Calculated values of the formation energy, effective hole mass and minimum direct gap for 15 crystals of three elements are summarized below. The calculations used PBE as implemented in GPAW 26.7.0.

```
crystal           structure  formation energy (eV/atom)  hole mass (mₑ)  minimum direct gap (eV)
Ge2PbTe3              P-3m1                       -0.17             0.1                    0.565
Al8Sb3As5                Cm                       -0.34             0.2                    0.667
Lu2HgS4              spinel                       -1.51             0.2                    0.360
Al4As3P                Amm2                       -0.52             0.3                    1.451
InBN2                   R3m                        0.21             0.3                    0.809
NaBiTe2                P3m1                       -0.41             0.4                    1.101
YAlO3      cubic perovskite                       -3.15             0.8                    3.444
SrBeS4               P2_1/c                       -0.77             0.9                    1.155
Na3AsS4             P-42_1c                       -0.77             1.1                    1.493
HgSiO3                 C2/m                       -1.50             1.4                    0.551
GeSeS            I2_12_12_1                       -0.29             1.4                    1.880
LuTaO4                P-4m2                       -3.00             1.5                    2.704
ScBO3                  R-3c                       -3.01             1.7                    4.181
Zr3GeO8                Immm                       -2.91             1.9                    2.069
MgSnO3                  R32                       -2.06             2.1                    2.310
```

In general, the effective hole mass is larger where the minimum direct gap is larger, with some exceptions. Compared with HgSiO3, Al4As3P has a larger minimum direct gap (1.451 eV versus 0.551 eV) but an effective hole mass that is smaller (0.3 mₑ versus 1.4 mₑ), contrary to the general tendency. YAlO3 and GeSeS also depart from the trend. Although YAlO3 has the larger minimum direct gap of the two, 3.444 eV compared with 1.880 eV, its effective hole mass is smaller, 0.8 mₑ against 1.4 mₑ. The minimum direct gap ranges from 0.360 eV for Lu2HgS4 to 4.181 eV for ScBO3.